### Calculated band gap and ionisation energy for films that contain silicon

Below are the band gap and ionisation energy of 9 films that contain silicon. All values come from LDA calculations run in Quantum ESPRESSO 7.5. The calculations use geometries relaxed earlier with PBE.

```
crystal         crystal structure                   film  band gap (eV)  ionisation energy (eV)
SiGeO4(010)                P2_1/c                  8.7 Å           2.72                    8.69
Si2GeC(11-20)                P3m1                  7.1 Å           0.31                    4.90
SiO2(001)                P4_12_12                  8.9 Å           3.48                    8.38
Sc2Si2O7(110)                C2/m                 15.4 Å           3.86                    7.48
SiGe(0001)                   R-3m       19.4 Å, H-capped           0.70                    4.67
Si4SO7(010)                     –  9 Å, S at the surface           0.91                    6.26
Si4Ge(100)                   C2/m       11.3 Å, H-capped           1.05                    4.92
Ga2SiGeO7(010)                 Cm                 12.2 Å           1.85                    7.58
SiC(110)              zinc blende       15.5 Å, H-capped           1.64                    5.22
```

Sc2Si2O7(110) shows the largest band gap in the table (3.86 eV). The smallest band gap belongs to Si2GeC(11-20) (0.31 eV). The ionisation energy mostly increases along with the band gap, with some exceptions. The tendency does not hold for Sc2Si2O7(110) and SiGeO4(010). Although Sc2Si2O7(110) has a larger band gap (3.86 eV against 2.72 eV), its ionisation energy is lower (7.48 eV against 8.69 eV). Splitting the table, the 5 crystals that contain oxygen give a mean band gap of 2.56 eV and the others a mean of 0.92 eV.